We take 9 crystals of two elements and compare their density of states near the Fermi level and Fermi velocity, calculated with PBEsol using FLEUR MaX-R8.1. The formula alone gives the mean atomic mass. It does not depend on the calculations.

| crystal | structure | mean atomic mass (u) | DOS within 0.2 eV of the Fermi level (states/eV per atom) | mean Fermi velocity (×10⁵ m/s) |
|---|---|---|---|---|
| TbS | rock salt | 95 | 4.27 | 0.71 |
| GdO | zinc blende | 87 | 1.50 | 1.42 |
| ZrS | NiAs type | 62 | 0.39 | 4.02 |
| MnSi2 | P4/mmm | 37 | 0.61 | 5.08 |
| AgW | Cmmm | 146 | 0.66 | 5.82 |
| SnSe | CsCl type | 99 | 0.51 | 7.68 |
| InCu | P3m1 | 89 | 0.37 | 8.88 |
| AlPt | R-3m | 111 | 0.26 | 9.79 |
| AuSn | CsCl type | 158 | 0.42 | 12.50 |

A higher density of states near the Fermi level usually comes with a lower Fermi velocity here, with some exceptions. Take AgW and ZrS: the density of states near the Fermi level is higher for AgW (0.66 states/eV per atom against 0.39 states/eV per atom), but the Fermi velocity is higher (5.82 ×10⁵ m/s against 4.02 ×10⁵ m/s). Looking at Fermi velocity, the range runs from 0.71 ×10⁵ m/s for TbS up to 12.50 ×10⁵ m/s for AuSn.